**Films with (11-20) faces: calculated surface energy and mean nearest-neighbour distance**

The table lists the surface energy and mean nearest-neighbour distance of 10 films with (11-20) faces, calculated with SevenNet-l3i5 in SevenNet.

```
crystal	crystal structure	film	surface energy (J/m²)	mean nearest-neighbour distance (Å)
Ru(11-20)	hcp	8.2 Å	3.0	2.6112
ZrNbC2(11-20)	R-3m	8.1 Å	2.7	2.1906
ZrHfCN(11-20)	R3m	6.5 Å	2.6	2.1479
CrMo3N4(11-20)	P-6m2	4.2 Å	1.8	1.9991
YScInN3(11-20)	P3m1	10.1 Å	1.7	2.2045
TiS(11-20)	WC type	11.4 Å	1.3	2.4606
AlGaAg2O4(11-20)	P-3m1	7.4 Å	0.9	1.9429
Lu(11-20)	hcp	10.5 Å	0.8	3.3771
La2CoCuO6(11-20)	R-3	10.9 Å	0.5	1.9665
ZnHgSe2(11-20)	R3m	8.5 Å	0.2	2.5043
```

Within this set, knowing the surface energy of a crystal says little about its mean nearest-neighbour distance. Ru(11-20) shows the highest surface energy in the table, 3.0 J/m², while ZnHgSe2(11-20) shows the lowest, 0.2 J/m².